### Mean nearest-neighbour distance and density of crystals that contain platinum

This report covers 17 crystals that contain platinum. Their mean nearest-neighbour distance and density were obtained from MACE-MPA-0 calculations carried out with MACE. The mean atomic mass is included for reference and is simply worked out from the formula of each crystal.

| crystal | mean nearest-neighbour distance (Å) | density (g/cm³) | mean atomic mass (u) |
|---|---|---|---|
| PdPtS2 (I4_122) | 2.35 | 7.9 | 91.4 |
| Co5Pt3Si8 (Cm) | 2.31 | 8.8 | 69.0 |
| TiPtGe (half-Heusler) | 2.60 | 9.7 | 105.2 |
| Pt2RhIrO8 (Pmmm) | 1.99 | 10.1 | 67.8 |
| TiPt2IrSi4 (Pm) | 2.45 | 10.2 | 92.8 |
| Fe2CoNi4Pt (Pmm2) | 2.52 | 10.5 | 75.1 |
| Pt3Sb2Se2 (I2_13) | 2.55 | 10.7 | 141.0 |
| CoNi6Pt (P4/mmm) | 2.50 | 10.8 | 75.8 |
| Fe3Ni7Pt2 (Pmmm) | 2.54 | 11.1 | 80.7 |
| Hf2CoPt3Si4 (P-4m2) | 2.44 | 12.2 | 111.3 |
| Cu3Pt (Cu3Au type) | 2.64 | 12.3 | 96.4 |
| SrPt2 (cubic Laves) | 2.95 | 13.0 | 159.3 |
| Hf4AlGaPt2 (Pmmm) | 2.91 | 13.6 | 150.1 |
| Ni3Au2Pd2Pt (Fmm2) | 2.65 | 13.9 | 122.2 |
| CrPdPt2 (P4/mmm) | 2.77 | 15.1 | 137.1 |
| NiPt (CsCl type) | 2.60 | 15.6 | 126.9 |
| VPt3 (I4/mmm) | 2.76 | 17.7 | 159.0 |

Sorted from the largest mean nearest-neighbour distance to the smallest mean nearest-neighbour distance, the list starts with SrPt2 at 2.95 Å and ends with Pt2RhIrO8 at 1.99 Å. If you compare two crystals from the table, the one with the larger mean nearest-neighbour distance usually also has the higher mean atomic mass. Compare Fe3Ni7Pt2 with Hf2CoPt3Si4. Although Fe3Ni7Pt2 has a larger mean nearest-neighbour distance (2.54 Å versus 2.44 Å), its mean atomic mass is lower (80.7 u versus 111.3 u). Fe2CoNi4Pt and PdPtS2 do not follow the tendency either. With 2.52 Å for Fe2CoNi4Pt and 2.35 Å for PdPtS2, the mean nearest-neighbour distance is larger for Fe2CoNi4Pt, while the mean atomic mass is lower for Fe2CoNi4Pt, at 75.1 u against 91.4 u.